Point defects in crystals that contain silicon: defect formation energy, outward shift of the neighbours and maximum shift of a host atom

We use UPET 0.3.1 to calculate, with PET-OMat-S, the defect formation energy, outward shift of the neighbours and maximum shift of a host atom of 8 point defects in crystals that contain silicon. The table collects the results.

```
crystal,crystal structure,defect,defect formation energy (eV),mean outward shift of neighbours (Å),max. shift of a host atom (Å)
Si4SnC5,R3m,"Si vacancy (site 4 of 4), cell of 39 atoms",6.522,0.2,0.257
Si,P6_3/mmc,"Si vacancy, cell of 35 atoms",3.651,-0.2,0.177
MoSiGe,I4mm,"Si-on-Mo antisite, cell of 27 atoms",4.123,0.0,0.072
Si3C,P-4m2,"Si-on-C antisite, cell of 32 atoms",-0.812,0.3,0.345
TiSi,Pnma,"Ti-on-Si antisite, cell of 32 atoms",0.893,0.0,0.185
Hf3Si3P8,C2,"P vacancy (site 4 of 4), cell of 27 atoms",0.979,0.1,0.332
NbReSi,P-62m,"Si vacancy (6-fold site), cell of 26 atoms",1.698,-0.1,0.102
Si7SnC8,Cm,"Si vacancy (site 2 of 7), cell of 31 atoms",6.992,0.5,0.758
```

Of all entries, the Si vacancy in Si7SnC8 shows the largest outward shift of the neighbours (0.5 Å), while the Si vacancy in Si shows the smallest outward shift of the neighbours (-0.2 Å). On the whole, the crystals with the larger outward shift of the neighbours also have the larger maximum shift of a host atom. The tendency fails for the Si-on-Mo antisite in MoSiGe against the Si vacancy in Si: the outward shift of the neighbours of the Si-on-Mo antisite in MoSiGe is larger (0.0 Å versus -0.2 Å), and still its maximum shift of a host atom is smaller (0.072 Å versus 0.177 Å). The 3 crystals that contain carbon have a mean outward shift of the neighbours of 0.3 Å, while the others average 0.0 Å.

All defects here carry no charge. We compute their energies for atoms exchanged with the pure elements.